The table holds calculated minimum direct gap, effective hole mass, effective electron mass and volume per atom of 12 crystals of space group P3m1. Method: LDA. Program: GPAW.

```
crystal     minimum direct gap (eV)  hole mass (mₑ)  electron mass (mₑ)  volume per atom (Å³)
Al2GaAs3                        1.1           0.169                 0.1                 22.37
MgZnCdTe3                       1.0           0.226                 0.1                 30.45
MgCdHgS3                        0.7           0.251                 0.1                 23.40
Zn6Te2SeS3                      0.3           0.251                 0.1                 21.61
ZnCd3S4                         1.1           0.334                 0.1                 22.38
Zn5HgS6                         0.9           0.488                 0.1                 19.37
SrAlGeH                         1.3           0.454                 0.2                 18.21
YAl2GaN4                        2.5           0.821                 0.2                 12.17
AlGa3P4                         1.4           0.281                 0.3                 20.07
SiSnC2                          2.1           0.494                 0.3                 12.77
Zn2BeS3                         2.8           0.422                 0.4                 16.94
W3MoSe6S2                       0.7           1.077                 0.7                 18.83
```

The volume per atom is largest for MgZnCdTe3 (30.45 Å³) and smallest for YAl2GaN4 (12.17 Å³). Where the effective hole mass is larger, the volume per atom is mostly smaller. MgCdHgS3 and Al2GaAs3 break the trend. The effective hole mass is larger for MgCdHgS3 (0.251 mₑ) than for Al2GaAs3 (0.169 mₑ). The volume per atom is larger for MgCdHgS3 (23.40 Å³) than for Al2GaAs3 (22.37 Å³). For the 3 crystals that contain cadmium, the volume per atom averages 25.41 Å³. For the remaining crystals it averages 18.04 Å³. These calculations do not show whether all of these crystals can be made. Some exist only on paper.